This table collects calculated Young's modulus, Fermi velocity and elastic constant C12 for 8 crystals of four elements, obtained with PBE in GPAW.

```
crystal           Young's modulus (GPa)  mean Fermi velocity (×10⁵ m/s)  C12 (GPa)
MnGaFePt (F-43m)                 145.40                             1.8     177.04
ZnRhIrGe (F-43m)                 123.17                             3.7     180.79
YZnAlPd (F-43m)                   46.36                             6.0      80.93
LaMgAlAu (F-43m)                  45.24                             6.7      52.93
InBSbP (P3m1)                    113.19                             7.2      37.53
CuPbPF (P4/mmm)                   69.28                             9.5      27.53
CuGePF (P4/mmm)                  111.44                            10.8      30.84
CuSnPF (P4/mmm)                   90.82                            11.7      30.57
```

The Fermi velocity and the elastic constant C12 tend to move in opposite directions: a higher Fermi velocity usually goes with a lower elastic constant C12. ZnRhIrGe goes against this tendency: its Fermi velocity is higher than that of MnGaFePt (3.7 ×10⁵ m/s against 1.8 ×10⁵ m/s), yet its elastic constant C12 is higher (180.79 GPa against 177.04 GPa). The elastic constant C12 decreases at every step in the series CuGePF 30.84 GPa, CuSnPF 30.57 GPa, CuPbPF 27.53 GPa, where one element is replaced by the next one down its group.